Computed minimum direct gap, surface energy and ionisation energy for films with (11-20) faces that contain antimony

Table 1 lists the minimum direct gap, surface energy and ionisation energy of 12 films with (11-20) faces that contain antimony. I calculated all values with r2SCAN in GPAW.

| crystal | crystal structure | film | minimum direct gap (eV) | surface energy (J/m²) | ionisation energy (eV) |
|---|---|---|---|---|---|
| AlBSbN(11-20) | P3m1 | 6.8 Å | 0.638 | 0.266 | 4.53 |
| Al2GaSb3(11-20) | P3m1 | 8.7 Å | 1.414 | 0.615 | 5.01 |
| Ga2InSbAs2(11-20) | P3m1 | 8.5 Å | 1.208 | 0.424 | 5.01 |
| Al2InSb3(11-20) | P3m1 | 6.7 Å | 0.638 | 0.588 | 5.07 |
| AlGaSbAs(11-20) | R3m | 8.3 Å | 1.418 | 0.637 | 5.17 |
| B3SbAs2(11-20) | P3m1 | 7.0 Å | 0.944 | 1.315 | 5.23 |
| AlInSbP(11-20) | R3m | 10.7 Å | 1.157 | 0.644 | 5.25 |
| AlSb(11-20) | wurtzite | 8.7 Å | 1.633 | 0.582 | 5.33 |
| Al2SbAs(11-20) | R3m | 8.4 Å | 1.615 | 0.663 | 5.34 |
| AlBSb2(11-20) | R3m | 4.0 Å | 1.354 | 0.451 | 5.39 |
| PbSbAsO6(11-20) | P312 | 5.2 Å | 3.664 | 0.703 | 6.92 |
| CsSbF6(11-20) | R-3 | 3.8 Å | 6.912 | 0.120 | 9.76 |

- Splitting the table, the 8 crystals that contain aluminium average 1.233 eV in minimum direct gap, while the others average 3.182 eV.
- I observe a general tendency for the ionisation energy to be higher in crystals whose minimum direct gap is larger, with some exceptions.
- I find a departure from this tendency in Al2GaSb3(11-20) and B3SbAs2(11-20). The minimum direct gap is 1.414 eV for Al2GaSb3(11-20) and 0.944 eV for B3SbAs2(11-20), so it is larger for Al2GaSb3(11-20), yet the ionisation energy of Al2GaSb3(11-20), 5.01 eV, is lower than the 5.23 eV of B3SbAs2(11-20).